**Calculated values of change in volume per atom, distance to the site's neighbours and maximum gap near the Fermi level for a set of point defects in crystals that contain aluminium**

We ran PBE calculations in Quantum ESPRESSO 7.5 for 15 point defects in crystals that contain aluminium, and the table shows the resulting change in volume per atom, distance to the site's neighbours and maximum gap near the Fermi level.

```
crystal    crystal structure                                                                defect  change in volume (%)  mean distance to neighbours (Å)  max. gap near the Fermi level (eV)
ScAlN2                  C2/m                                            Pb-doped, cell of 24 atoms                 7.850                            2.390                                 0.7
ScAl3N4                Pm-3m                                                                 25% O                 4.537                            2.141                                 1.2
Al2GaN3                 Pmmm                                            Pb-doped, cell of 48 atoms                 4.074                            2.286                                 1.3
AlBAs2                   R3m                                            Si-doped, cell of 28 atoms                 3.340                            2.481                                 0.3
LiAlO2              P4_12_12                                            Mg-doped, cell of 32 atoms                 2.989                            2.027                                 4.2
NaAlO2                  R-3m  Si-doped, +1.2% biaxial strain in the (0001) plane, cell of 28 atoms                 2.461                            1.874                                 4.1
AlGaB4N6                P3m1                                                              6.25% Si                 2.191                            1.791                                 1.6
AlIn5P6                   Pm                                             S-doped, cell of 24 atoms                 1.433                            2.660                                 0.5
Al2O3                    R3m                       4.76% N, −2% biaxial strain in the (0001) plane                 1.412                            2.074                                 2.1
Al4GaInN6               P3m1                                            Sc-doped, cell of 48 atoms                 1.377                            2.063                                 1.4
Al5As4P                  R3m                                            Ge-doped, cell of 40 atoms                 0.896                            2.491                                 1.2
GaAlN2                  P3m1                                            Zn-doped, cell of 36 atoms                 0.301                            2.023                                 2.6
YSc2AlN4                C2/m                       12.5% Zr, +1% biaxial strain in the (100) plane                 0.128                            2.259                                 0.5
AlAs             zinc blende                                            Zn-doped, cell of 32 atoms                -0.084                            2.478                                 1.5
AlP              zinc blende                                            Ge-doped, cell of 54 atoms                -0.211                            2.395                                 1.3
```

Of all entries, Si-doped AlBAs2 has the smallest maximum gap near the Fermi level and Mg-doped LiAlO2 the largest, at 0.3 eV and 4.2 eV respectively. As a rule of thumb for this set, the larger the distance to the site's neighbours, the smaller the maximum gap near the Fermi level, with some exceptions. The trend does not hold for Zn-doped AlAs and ScAl3N4 with 25% O. Zn-doped AlAs has a larger distance to the site's neighbours than ScAl3N4 with 25% O (2.478 Å and 2.141 Å). Its maximum gap near the Fermi level of 1.5 eV is still larger than the 1.2 eV of ScAl3N4 with 25% O. If you split the table, the 3 crystals that contain oxygen come to a mean maximum gap near the Fermi level of 3.5 eV, compared with 1.2 eV for the rest. Mg-doped LiAlO2 and Zn-doped GaAlN2 have nearly the same distance to the site's neighbours (2.027 Å and 2.023 Å), but their maximum gaps near the Fermi level clearly differ: 4.2 eV against 2.6 eV.